Electron affinity and band gap for single layers

Listed are 15 single layers with their electron affinity and band gap, all computed at the r2SCAN level in VASP 6.6.1. The structures used here are those relaxed with PBEsol.

| crystal | electron affinity (eV) | band gap (eV) |
|---|---|---|
| BiSb3Te6 | 4.170 | 1.0 |
| HfS2 | 5.810 | 1.4 |
| HfS3 | 4.747 | 1.4 |
| CuF2 | 6.485 | 1.6 |
| GaBiS3 | 4.666 | 1.6 |
| MoSe2 | 3.817 | 1.7 |
| InTe | 3.683 | 2.0 |
| GeIBr | 3.831 | 2.2 |
| InI | 2.523 | 2.3 |
| Ge2IBr3 | 3.892 | 2.4 |
| CdGeBr2Cl4 | 5.054 | 2.6 |
| BiSbCl6 | 4.143 | 3.2 |
| P2O3 | 2.201 | 4.4 |
| GeSiO3 | 1.422 | 4.8 |
| CaMg2Br6 | 2.412 | 5.4 |

The electron affinity is largest for CuF2 and smallest for GeSiO3, at 6.485 eV and 1.422 eV. Where the electron affinity is larger, the band gap is mostly smaller. The tendency fails for CdGeBr2Cl4 compared with MoSe2: electron affinity 5.054 eV against 3.817 eV, yet band gap 2.6 eV against 1.7 eV, so its band gap is larger despite its larger electron affinity. The same reversal holds for BiSbCl6 relative to InTe: a larger electron affinity (4.143 eV against 3.683 eV) together with a larger band gap (3.2 eV against 2.0 eV). Averaged over the 3 crystals that contain sulfur, the electron affinity is 5.074 eV. Over the others it is 3.636 eV. The electron affinity of BiSb3Te6 (4.170 eV) nearly matches that of BiSbCl6 (4.143 eV), while the band gap differs clearly, 1.0 eV against 3.2 eV.